## The Fermi velocity and density of states near the Fermi level of crystals of three elements

I ran PBEsol calculations in SIESTA 5.4.2 for 7 crystals of three elements, and the table collects the resulting Fermi velocity and density of states near the Fermi level. The atomic positions and cells had been relaxed with r2SCAN before I ran these calculations. I include the mean atomic mass for reference. It depends only on the formula.

| crystal | mean atomic mass (u) | mean Fermi velocity (×10⁵ m/s) | DOS within 0.2 eV of the Fermi level (states/eV per atom) |
|---|---|---|---|
| V2SiC (R-3m) | 35.49 | 2.8 | 1.0 |
| Mo2SiGe (Cmmm) | 73.15 | 5.2 | 0.8 |
| Nb2CuRu (P4/mmm) | 87.61 | 3.1 | 0.8 |
| Hg2SeS (R-3m) | 128.05 | 5.0 | 0.5 |
| NbMoN2 (P-3m1) | 54.22 | 6.1 | 0.4 |
| Zn2SeS (R-3m) | 60.45 | 3.5 | 0.3 |
| Cd2SeS (R-3m) | 83.96 | 3.0 | 0.2 |

Here the Fermi velocity and the density of states near the Fermi level appear to go their own ways. NbMoN2 has the highest Fermi velocity here (6.1 ×10⁵ m/s), while V2SiC sits at the other end with 2.8 ×10⁵ m/s.